Ionisation energy, electron affinity, minimum direct gap and surface energy across films with (110) faces, calculated values

The ionisation energy, electron affinity, minimum direct gap and surface energy of 7 films with (110) faces are tabulated below. I obtained them from calculations with PBEsol, carried out in the unnamed plane-wave code.

| crystal | crystal structure | film | ionisation energy (eV) | electron affinity (eV) | minimum direct gap (eV) | surface energy (J/m²) |
|---|---|---|---|---|---|---|
| ThSiO4(110) | I4_1/amd | 5.0 Å | 6.9 | 2.994 | 3.9 | 1.140 |
| LiGe2N3(110) | Cmc2_1 | 9.6 Å | 5.7 | 3.302 | 2.5 | 1.452 |
| Cs2PtH3F3(110) | Fmm2 | 9.3 Å | 5.5 | 2.984 | 2.5 | 0.154 |
| AlWO4(110) | C2/m | 9.7 Å | 5.4 | 4.386 | 1.0 | 1.546 |
| InCuSe2(110) | I-42d | 10.2 Å | 5.0 | 4.477 | 0.5 | 0.409 |
| LaSO(110) | Cmce | 10.7 Å | 3.5 | 1.817 | 1.8 | 0.965 |
| BaSrBiCl(110) | P4/mmm | 6.6 Å | 3.3 | 2.716 | 0.6 | 0.249 |

Minimum direct gap and ionisation energy broadly move together. Most crystals with a larger minimum direct gap also have a higher ionisation energy. I find that LaSO(110) and AlWO4(110) break the tendency. LaSO(110) has the larger minimum direct gap (1.8 eV to 1.0 eV), while its ionisation energy, 3.5 eV, is lower than that of AlWO4(110), 5.4 eV.